Table of ionisation energy and band gap for films with (010) faces

I used GPAW 26.7.0 with HSE06@PBE to calculate the ionisation energy and band gap of 10 films with (010) faces. The table collects the results. For the structures I relied on a prior relaxation with PBE.

| crystal | crystal structure | film | ionisation energy (eV) | band gap (eV) |
|---|---|---|---|---|
| YTaO4(010) | P2/c | 11.1 Å | 8.772 | 6.1 |
| ZrHf3O8(010) | Immm | 10.3 Å | 8.206 | 4.5 |
| Si2N2O(010) | Cmc2_1 | 11.1 Å | 7.522 | 4.5 |
| MgSiN2(010) | Pna2_1 | 9.7 Å | 6.422 | 4.2 |
| AlGaIn2N4(010) | Cm | 6.7 Å | 6.218 | 1.9 |
| Al2Ga2InAs5(010) | Cm | 4.1 Å | 5.758 | 2.4 |
| ZrO2(010) | P2_1/c | 5.2 Å | 5.091 | 3.7 |
| Ge2SnTe3(010) | Cm | 6.5 Å | 5.023 | 0.8 |
| Al2GaSbAs2(010) | – | 12 Å, Sb at the surface | 4.927 | 1.2 |
| Ca4AsPI2(010) | C2/m | 8.7 Å | 4.276 | 2.1 |

Where the ionisation energy is higher, the band gap tends to be larger too. I note AlGaIn2N4(010) and ZrO2(010) as one departure from the rule. The ionisation energy of AlGaIn2N4(010) (6.218 eV) is higher than that of ZrO2(010) (5.091 eV), and still its band gap, 1.9 eV, is smaller than 3.7 eV.